## Crystals of three elements, effective electron mass and band gap

I calculated the effective electron mass and band gap of 6 crystals of three elements with revPBE+D3(BJ), using CP2K, and collected the results in the table below. Before these calculations, the crystal structures were relaxed with PBE+D3(BJ). The mean atomic mass follows from the chemical formula alone, so it is not a computed result.

| crystal | electron mass (mₑ) | band gap (eV) | mean atomic mass (u) |
|---|---|---|---|
| GaIn3Se4 (Cm) | 0.082 | 0.4 | 91 |
| GaIn3Se4 (Pm) | 0.082 | 0.4 | 91 |
| Ga4TeSe3 (P3m1) | 0.094 | 0.5 | 80 |
| Mg4H2O5 (P-3m1) | 0.405 | 4.6 | 16 |
| SrH4O3 (Pmc2_1) | 0.488 | 4.6 | 17 |
| AlB5N6 (R32) | 0.990 | 3.8 | 14 |

As a rule, the mean atomic mass is lower where the effective electron mass is larger, though not in every case. This does not hold for SrH4O3 and Mg4H2O5: SrH4O3 has the larger effective electron mass of the two, 0.488 mₑ against 0.405 mₑ, and still the higher mean atomic mass, 17 u against 16 u. The 3 crystals that contain selenium have a mean effective electron mass of 0.086 mₑ, the others one of 0.628 mₑ. Measured band gaps are usually larger than those calculated with revPBE+D3(BJ).